## Crystals that contain lithium, computed band gaps

Calculated values of band gaps for 6 crystals that contain lithium follow. Method: PBEsol0. Program: VASP. Geometries come from an earlier relaxation with PBEsol. Mean atomic mass is taken from the formula, not from the calculations.

| crystal | structure | band gap (eV) | mean atomic mass (u) |
|---|---|---|---|
| RbLiSe | P4/nmm | 4.036 | 57.1 |
| RbLiS | P4/nmm | 4.624 | 41.5 |
| RbLiO | P4/nmm | 2.970 | 36.1 |
| NaLiNb2O6 | R3 | 5.272 | 31.2 |
| LiAlCl4 | P-42c | 7.621 | 29.3 |
| NaLiAlCoO4 | Cm | 5.130 | 22.5 |

A larger band gap mostly goes with a lower mean atomic mass in this table. RbLiSe has a larger band gap than RbLiO (4.036 eV against 2.970 eV). Its mean atomic mass is nevertheless higher: 57.1 u against 36.1 u. The 3 crystals that contain rubidium have a mean band gap of 3.877 eV, the others one of 6.008 eV.